Calculated shear modulus, Poisson's ratio and elastic constant C44 of crystals of space group P-3m1

For this exercise we computed the shear modulus, Poisson's ratio and elastic constant C44 of 9 crystals of space group P-3m1 with SevenNet-l3i5, using SevenNet, and collected the results in the following table.

| crystal | shear modulus (GPa) | Poisson's ratio | C44 (GPa) |
|---|---|---|---|
| SrCa2P2 | 22 | 0.2663 | 30.89 |
| Al3Te2S | 30 | 0.2724 | 40.98 |
| ScInCu2O4 | 38 | 0.3636 | 19.59 |
| AlIn2Cu3O6 | 41 | 0.3681 | 25.42 |
| ScGaCu2O4 | 47 | 0.3534 | 24.86 |
| ScAlCu2O4 | 51 | 0.3461 | 25.36 |
| Hf8Al4CN3 | 62 | 0.3108 | 70.42 |
| CrMoN2 | 117 | 0.3149 | 113.00 |
| TaCrN2 | 134 | 0.2705 | 127.66 |

As for the Poisson's ratio, the two ends of the range are marked by AlIn2Cu3O6 with 0.3681 and by SrCa2P2 with 0.2663. As a rule, though not without exceptions, the crystals whose elastic constant C44 is higher are those whose Poisson's ratio is lower. Contrary to this tendency, CrMoN2 has a higher elastic constant C44 than SrCa2P2 (113.00 GPa against 30.89 GPa), while its Poisson's ratio is higher (0.3149 against 0.2663). A further exception is AlIn2Cu3O6. Its elastic constant C44 of 25.42 GPa is higher than that of ScGaCu2O4, which has 24.86 GPa, but its Poisson's ratio is higher, at 0.3681 compared with 0.3534. If we split the table into the 4 crystals that contain oxygen and the remaining ones, the mean Poisson's ratio is 0.3578 for the first group and 0.2870 for the second. A useful series is ScAlCu2O4 0.3461, ScGaCu2O4 0.3534, ScInCu2O4 0.3636. Only one element changes, moving down a group, and the Poisson's ratio increases every time.